Elastic constant C12, minimum optical phonon frequency and elastic constant C11 of crystals of space group R3m that contain nitrogen

We ran PET-OMat-S calculations in UPET for 12 crystals of space group R3m that contain nitrogen. The table shows the resulting elastic constant C12, minimum optical phonon frequency and elastic constant C11.

| crystal | C12 (GPa) | min. optical phonon at Γ (cm⁻¹) | C11 (GPa) |
|---|---|---|---|
| GaIn4N5 | 82.35 | 54.5 | 217.94 |
| GaInSbN | 50.06 | 56.7 | 89.19 |
| CaZnIN | 55.46 | 51.9 | 111.00 |
| GeSnN2 | 63.49 | 87.1 | 204.01 |
| NbRuCN | 211.89 | 157.3 | 496.15 |
| Ga3In4AsN6 | 76.56 | 18.4 | 175.79 |
| ZrTi2Cr2N5 | 162.47 | 98.9 | 457.36 |
| MgZnIN | 46.68 | 39.2 | 146.25 |
| ZrWSiN | 145.49 | 115.8 | 179.94 |
| CoNi3N | 196.52 | 99.0 | 178.89 |
| Ga5B2N7 | 231.55 | 68.2 | 234.51 |
| Li2Cd2AsN | 89.25 | 69.7 | 43.11 |

Where the elastic constant C12 is higher, the minimum optical phonon frequency is usually higher too. Not all crystals follow this. Ga5B2N7 has a higher elastic constant C12 than ZrWSiN, 231.55 GPa against 145.49 GPa. Its minimum optical phonon frequency, 68.2 cm⁻¹, is still lower than the 115.8 cm⁻¹ of ZrWSiN. This also happens for Ga3In4AsN6 and GaInSbN. Ga3In4AsN6 has the higher elastic constant C12, 76.56 GPa compared with 50.06 GPa. Still, the minimum optical phonon frequency of Ga3In4AsN6 is lower, 18.4 cm⁻¹ compared with 56.7 cm⁻¹. These calculations do not show whether all of these crystals can be made. Some exist only on paper.